The lattice parameter a, elastic constant C12 and elastic constant C11 of 20 crystals of the Cu3Au type were calculated with PBE. The program was VASP. The results are in the table.

```json
[
  {"crystal": "Ni3Au", "a (Å)": 3.6991, "C12 (GPa)": 149.69, "C11 (GPa)": 232.57},
  {"crystal": "NbCd3", "a (Å)": 4.3121, "C12 (GPa)": 73.32, "C11 (GPa)": 138.43},
  {"crystal": "ZnAg3", "a (Å)": 4.0878, "C12 (GPa)": 80.82, "C11 (GPa)": 109.40},
  {"crystal": "AlCu3", "a (Å)": 3.6909, "C12 (GPa)": 119.64, "C11 (GPa)": 156.16},
  {"crystal": "ScPt3", "a (Å)": 4.0061, "C12 (GPa)": 153.75, "C11 (GPa)": 290.89},
  {"crystal": "SrGa3", "a (Å)": 4.5307, "C12 (GPa)": 23.40, "C11 (GPa)": 65.75},
  {"crystal": "Cu3Au", "a (Å)": 3.7814, "C12 (GPa)": 122.35, "C11 (GPa)": 176.15},
  {"crystal": "Mg3Sn", "a (Å)": 4.4880, "C12 (GPa)": 25.70, "C11 (GPa)": 77.42},
  {"crystal": "HfIr3", "a (Å)": 3.9638, "C12 (GPa)": 212.11, "C11 (GPa)": 419.80},
  {"crystal": "FePd3", "a (Å)": 3.8882, "C12 (GPa)": 141.21, "C11 (GPa)": 224.57},
  {"crystal": "Co3Mo", "a (Å)": 3.5868, "C12 (GPa)": 186.34, "C11 (GPa)": 393.98},
  {"crystal": "LuTl3", "a (Å)": 4.7559, "C12 (GPa)": 39.43, "C11 (GPa)": 55.46},
  {"crystal": "ZrIr3", "a (Å)": 3.9778, "C12 (GPa)": 203.61, "C11 (GPa)": 406.84},
  {"crystal": "Cu3Pt", "a (Å)": 3.7300, "C12 (GPa)": 147.87, "C11 (GPa)": 210.25},
  {"crystal": "ScPd3", "a (Å)": 4.0081, "C12 (GPa)": 118.67, "C11 (GPa)": 197.36},
  {"crystal": "YZr3", "a (Å)": 4.6340, "C12 (GPa)": 63.71, "C11 (GPa)": 91.53},
  {"crystal": "TaAg3", "a (Å)": 4.1659, "C12 (GPa)": 121.94, "C11 (GPa)": 122.22},
  {"crystal": "AgMo3", "a (Å)": 3.9947, "C12 (GPa)": 195.15, "C11 (GPa)": 271.28},
  {"crystal": "AgSb3", "a (Å)": 4.6790, "C12 (GPa)": 64.50, "C11 (GPa)": 47.99},
  {"crystal": "NbIr3", "a (Å)": 3.9212, "C12 (GPa)": 214.59, "C11 (GPa)": 521.56}
]
```

As a rule, the elastic constant C12 is higher in the crystals whose elastic constant C11 is higher. The rule is not strict. The trend fails for Mg3Sn and AgSb3. Their elastic constant C11 values are 77.42 GPa and 47.99 GPa. Their elastic constant C12 values are 25.70 GPa and 64.50 GPa. The elastic constant C12 of Mg3Sn is lower, although its elastic constant C11 is higher. NbIr3 has the highest elastic constant C11 in the table, 521.56 GPa. The lowest elastic constant C11 belongs to AgSb3, with 47.99 GPa.